The table lists the minimum direct gaps of 10 crystals of space group R3m, calculated with LDA in FLEUR. Geometries were taken from a prior relaxation with PBE. The mean atomic mass is not a calculated result but follows from the formula.

```
crystal,minimum direct gap (eV),mean atomic mass (u)
Ga3InP4,0.676,56.0
ZnSiN2,0.688,30.4
InBN2,0.820,38.4
KScTeS,1.219,60.9
YSc2Ga2N5,1.396,38.8
GeSnN2,1.523,54.8
YSc2In2N5,1.651,47.8
KYTeS,2.022,71.9
KLaTeS,2.096,84.4
TiSnPb2O6,2.527,67.7
```

Where the minimum direct gap is larger, the mean atomic mass is mostly higher too. YSc2Ga2N5 departs from this pattern relative to Ga3InP4. Its minimum direct gap is larger, 1.396 eV against 0.676 eV, while its mean atomic mass is lower, 38.8 u against 56.0 u. The minimum direct gap is largest for TiSnPb2O6 (2.527 eV) and smallest for Ga3InP4 (0.676 eV).